This screening covers 16 films that contain gallium. For each crystal, the surface energy and mean nearest-neighbour distance were computed at the PET-OMAD-S level using UPET 0.3.1.

```
crystal            crystal structure    film  surface energy (J/m²)  mean nearest-neighbour distance (Å)
Ga2AsN(11-20)                   P3m1   7.3 Å                    0.1                               2.0339
GaHgSbTe(11-20)                  R3m   8.9 Å                    0.3                               2.6597
GaSb(10-10)                 wurtzite   3.7 Å                    0.4                               2.6093
GaInBiAs(11-20)                  R3m   6.6 Å                    0.4                               2.5684
AlGaInSb3(100)                  Imm2   6.6 Å                    0.5                               2.6862
GaInAs2(010)                      Cm   8.3 Å                    0.6                               2.4923
AlGa2SbAs2(100)                 Imm2   8.4 Å                    0.6                               2.4827
AlGa2In2As5(100)                Imm2   6.2 Å                    0.6                               2.4996
Al2GaSbAs2(010)                   Cm   8.4 Å                    0.6                               2.4765
AlGa2In2P5(11-20)                R3m   4.0 Å                    0.7                               2.3520
SrAl2Ga2(010)                   Imm2   8.9 Å                    0.7                               2.7296
GaP(0001)                       R-3m  12.9 Å                    1.2                               2.3142
TaNbGa6(010)                    C2/m   7.7 Å                    1.5                               2.5976
GaRu2P(100)                     P2_1   4.8 Å                    1.6                               2.3413
Ti2AlGa(110)                    Pmmm  11.6 Å                    1.7                               2.7341
Ta3Ga2(100)                   P4/mbm   6.9 Å                    2.8                               2.5983
```

Of all crystals listed, Ti2AlGa(110) has the largest mean nearest-neighbour distance (2.7341 Å). Ga2AsN(11-20) has the smallest mean nearest-neighbour distance (2.0339 Å). The data give no sign of a systematic connection between mean nearest-neighbour distance and surface energy.